### Films with (001) faces: calculated ionisation energy, band gap and surface energy

The values below are ionisation energy, band gap and surface energy of 9 films with (001) faces, computed with PBEsol as implemented in VASP 6.6.1.

```
crystal         crystal structure    film  ionisation energy (eV)  band gap (eV)  surface energy (J/m²)
Mg2ZnO3(001)                 Immm   4.5 Å                   3.888            0.4                    2.4
AlGaCu2O4(001)               Pnnm   4.4 Å                   4.741            0.9                    1.3
Cs2Te(001)                   Pnma   5.7 Å                   2.407            1.5                    0.1
TiO2(001)                  rutile   7.4 Å                   5.698            1.5                    1.8
YGaO3(001)                   C2/m  18.1 Å                   6.692            1.6                    1.6
K3SbS4(001)                 I-43m   7.7 Å                   5.847            2.3                    0.2
CdCl2(001)                   Pnnm   7.8 Å                   7.713            2.9                    0.2
Al2Ge2O7(001)                C2/c  13.7 Å                   7.900            3.4                    1.3
RbBr(001)               rock salt   6.8 Å                   5.861            4.3                    0.1
```

Most crystals with a larger band gap also show a higher ionisation energy, although the pattern is not strict. Against this tendency, RbBr(001) combines a larger band gap than CdCl2(001) (4.3 eV against 2.9 eV) with an ionisation energy that is lower (5.861 eV against 7.713 eV). The 5 crystals that contain oxygen have a mean band gap of 1.6 eV, the others a mean of 2.8 eV. Of all entries, RbBr(001) has the largest band gap, 4.3 eV, and Mg2ZnO3(001) the smallest, 0.4 eV.